**Crystals that contain barium, calculated maximum zone-centre phonon frequency without LO shift, minimum optical phonon frequency and formation energy**

For 10 crystals that contain barium, the maximum zone-centre phonon frequency without LO shift, minimum optical phonon frequency and formation energy were computed at the MACE-MPA-0 level in MACE and are listed here.

```
crystal     structure  max. phonon at Γ, no LO shift (cm⁻¹)  min. optical phonon at Γ (cm⁻¹)  formation energy (eV/atom)
Ba2SrHf3O9       Pmm2                                   785                             14.4                      −3.526
Ba2CaHf3O9       Amm2                                   776                           −122.0                      −3.487
BaZr3O6        P4/mmm                                   734                           −205.3                      −2.850
BaSrZrSnO6     P4_2/m                                   721                            −57.9                      −2.880
Ba2ZrTiO6      P4/mmm                                   709                           −325.9                      −3.289
Ba3SrTi2O8       Amm2                                   704                           −134.4                      −3.109
BaHfTi2O6         R32                                   598                           −202.6                      −2.991
BaSrRu2O6        Amm2                                   526                             80.0                      −1.819
BaMnS3       P6_3/mmc                                   303                             45.1                      −1.212
BaTiSe3          Amm2                                   262                             33.7                      −1.435
```

The maximum zone-centre phonon frequency without LO shift ranged from 262 cm⁻¹ for BaTiSe3 to 785 cm⁻¹ for Ba2SrHf3O9. The maximum zone-centre phonon frequency without LO shift and the formation energy mostly moved in opposite directions: where the maximum zone-centre phonon frequency without LO shift was higher, the formation energy was usually lower. Comparing BaZr3O6 with Ba3SrTi2O8 gave an exception. BaZr3O6 had a higher maximum zone-centre phonon frequency without LO shift, 734 cm⁻¹ against 704 cm⁻¹, and still a formation energy that was higher, −2.850 eV/atom against −3.109 eV/atom. A negative entry in the phonon table marked an imaginary frequency, and such an entry showed that the structure was not stable in this form. Whether all of these crystals can actually be made was not shown by the calculations, and some exist only on paper.